What follows is a table of ionisation energy, minimum direct gap and electron affinity for 14 sheets that contain gallium, computed with PBEsol in GPAW.

| crystal | ionisation energy (eV) | minimum direct gap (eV) | electron affinity (eV) |
|---|---|---|---|
| Ga8Te2Se5S | 5.609 | 1.742 | 3.8 |
| GaN | 5.418 | 2.501 | 3.4 |
| Li3AlGa2S6 | 7.004 | 2.642 | 4.4 |
| Ga2Te2Se | 4.668 | 0.690 | 4.1 |
| GaBi3Te6 | 5.225 | 0.709 | 4.9 |
| ZnGa2S4 | 5.214 | 1.273 | 4.1 |
| GaCl3 | 7.899 | 3.923 | 4.0 |
| ZnGa2Se4 | 4.755 | 0.658 | 4.3 |
| Ga3Tl3Se4S2 | 5.832 | 1.181 | 4.7 |
| GaGeBiSe4 | 5.179 | 0.394 | 4.9 |
| Ga6TeSe3S2 | 5.879 | 1.996 | 3.7 |
| Li3Ga2InS6 | 6.931 | 2.398 | 4.5 |
| GaP | 5.393 | 2.055 | 4.2 |
| GaTeCl | 6.529 | 2.459 | 4.2 |

There is a tendency for minimum direct gap and ionisation energy to rise together: where the minimum direct gap is larger, the ionisation energy is usually higher too. Compare GaN with Ga6TeSe3S2: GaN has the larger minimum direct gap, 2.501 eV against 1.996 eV, while its ionisation energy of 5.418 eV is lower than the 5.879 eV of Ga6TeSe3S2. The 6 crystals that contain selenium have a mean minimum direct gap of 1.110 eV, the others one of 2.245 eV. GaCl3 has the largest minimum direct gap here (3.923 eV), and GaGeBiSe4 the smallest (0.394 eV).